The table below lists the volume per atom and density of 9 crystals of space group P4/mmm. All values were calculated with r2SCAN using the unnamed plane-wave code.

```
crystal   volume per atom (Å³)  density (g/cm³)
HfSi                      17.1            10.05
La2In8Rh                  25.2             7.77
CaPb                      29.4             6.98
NaBi                      28.2             6.83
SbP                       20.7             6.12
AlFe                      12.6             5.45
Sr2TeS                    33.0             4.22
KZnF3                     13.3             4.04
Ba                        59.7             3.82
```

Of all entries, the density of HfSi is the highest, with 10.05 g/cm³. The density of Ba is the lowest, with 3.82 g/cm³. Within this set of crystals, the density shows no evident dependence on the volume per atom. The relation used throughout is that the density is the quotient of the mean atomic mass and the volume per atom. Masses are taken in u and volumes in Å³, and the factor 1.6605 gives the density in g/cm³.